For 14 crystals of the Cu3Au type, the lattice parameter a and bulk modulus given below were calculated with r2SCAN using GPAW 26.7.0.

\begin{tabular}{lrr}
\hline
crystal & a (Å) & bulk modulus (GPa) \\
\hline
NaBi3 & 4.934 & 44.4 \\
LaTl3 & 4.853 & 51.2 \\
YTl3 & 4.719 & 55.8 \\
YIn3 & 4.605 & 61.9 \\
Mg3Bi & 4.580 & 43.3 \\
AuPt3 & 3.998 & 234.6 \\
MnPt3 & 3.920 & 222.5 \\
NbZn3 & 3.903 & 135.3 \\
TiZn3 & 3.883 & 113.0 \\
Pd3Ru & 3.882 & 221.0 \\
TaRu3 & 3.878 & 292.5 \\
NbRu3 & 3.876 & 285.2 \\
Ru3W & 3.839 & 326.5 \\
GaRu3 & 3.805 & 262.2 \\
\hline
\end{tabular}

The largest lattice parameter a, 4.934 Å, belongs to NaBi3, the smallest, 3.805 Å, to GaRu3. Lattice parameter a and bulk modulus tend to move in opposite directions, a larger lattice parameter a mostly going with a lower bulk modulus. The tendency does not hold for AuPt3 and TiZn3: the lattice parameter a of AuPt3 is larger (3.998 Å against 3.883 Å), while its bulk modulus is higher (234.6 GPa against 113.0 GPa). The lattice parameter a averages 3.856 Å among the 5 crystals that contain ruthenium and 4.377 Å among the rest. The lattice parameter a of TiZn3 (3.883 Å) is close to that of NbRu3 (3.876 Å), while the bulk modulus is 113.0 GPa and 285.2 GPa respectively.